Below are Stillinger-Weber results for 12 crystals of space group Cm. The calculations were run in LAMMPS and give the longitudinal speed of sound and transverse speed of sound of each crystal.

```
crystal	longitudinal speed of sound (km/s)	transverse speed of sound (km/s)
ZnCd6S7	4.9	2.853
ZnCd9Hg2S12	4.6	2.663
Cd2SeS	4.5	2.605
Zn2CdHgS4	4.9	2.489
ZnCd2HgS4	4.5	2.440
ZnCd2HgSe4	3.9	2.096
Zn2Hg3Se2S3	3.7	1.798
Zn2Cd2HgTe5	3.4	1.758
ZnCd2HgTe4	3.3	1.705
Zn2CdHg2Te5	3.2	1.622
Hg7Te5S2	2.9	1.399
Hg7Te5SeS	2.9	1.391
```

The transverse speed of sound of ZnCd6S7 is the highest in this set, at 2.853 km/s. At the other end, Hg7Te5SeS has a transverse speed of sound of 1.391 km/s. Crystals with a higher transverse speed of sound tend to have a higher longitudinal speed of sound. The trend is not strict. Compare ZnCd9Hg2S12 with Zn2CdHgS4. The transverse speed of sound is 2.663 km/s for ZnCd9Hg2S12 and 2.489 km/s for Zn2CdHgS4. The longitudinal speed of sound, however, is 4.6 km/s for ZnCd9Hg2S12 and 4.9 km/s for Zn2CdHgS4, so that of ZnCd9Hg2S12 is lower. Of the crystals listed, 5 contain tellurium. These have a mean transverse speed of sound of 1.575 km/s, compared with 2.421 km/s for the remainder.